Calculation record: outward shift of the neighbours, gap between filled and empty levels and maximum atomic spin moment of point defects in crystals that contain oxygen

The table lists the calculated outward shift of the neighbours, gap between filled and empty levels and maximum atomic spin moment of 6 point defects in crystals that contain oxygen. All values were obtained with PBEsol in VASP.

\begin{tabular}{lrrrrr}
\hline
crystal & crystal structure & defect & mean outward shift of neighbours (Å) & gap between filled and empty levels (eV) & max. spin moment of an atom (μB) \\
\hline
VGaHg4O8 & F222 & Hg vacancy (site 1 of 2), cell of 27 atoms & 0.054 & 0.000 & 0.099 \\
Mg3ZnO4 & Pmmm & Mg vacancy (site 1 of 2), cell of 31 atoms & 0.113 & 0.000 & 0.138 \\
Li2NbBiO6 & R3 & Li vacancy (site 2 of 2), cell of 39 atoms & 0.110 & 0.000 & 0.149 \\
Al3InO6 & R3 & In vacancy, cell of 39 atoms & 0.082 & 0.020 & 0.406 \\
HfO2 & P4\_2/nmc & Hf vacancy, +3\% biaxial strain in the (001) plane, cell of 23 atoms & 0.141 & 0.221 & 0.516 \\
Li2MnSiO4 & I-42m & Si-on-Mn antisite, cell of 32 atoms & -0.208 & 0.359 & 4.357 \\
\hline
\end{tabular}

The maximum atomic spin moment and the gap between filled and empty levels tend to rise together: where the maximum atomic spin moment is larger, the gap between filled and empty levels is mostly larger as well.